**Crystals of space group R-3c that contain oxygen compared by lattice parameter a and band gap**

Here we give calculated lattice parameter a and band gap for 10 crystals of space group R-3c that contain oxygen. All values come from PBE+D3(BJ) runs in CP2K.

| crystal | a (Å) | band gap (eV) |
|---|---|---|
| ZnCO3 | 4.704 | 3.6 |
| Al2O3 | 4.783 | 6.0 |
| LuBO3 | 4.939 | 5.2 |
| TeO3 | 5.015 | 0.5 |
| CaCO3 | 5.032 | 5.1 |
| LaAlO3 | 5.380 | 3.9 |
| LiBiO3 | 5.457 | 0.5 |
| In2O3 | 5.588 | 0.9 |
| CuBiO3 | 5.614 | 0.0 |
| KBiO3 | 6.066 | 0.2 |

Broadly, a larger lattice parameter a goes with a smaller band gap in this set. Despite a lattice parameter a of 4.939 Å, larger than the 4.704 Å of ZnCO3, LuBO3 has a band gap of 5.2 eV, which is larger than the 3.6 eV of ZnCO3. Compared with measurement, band gaps from PBE+D3(BJ) are usually too small.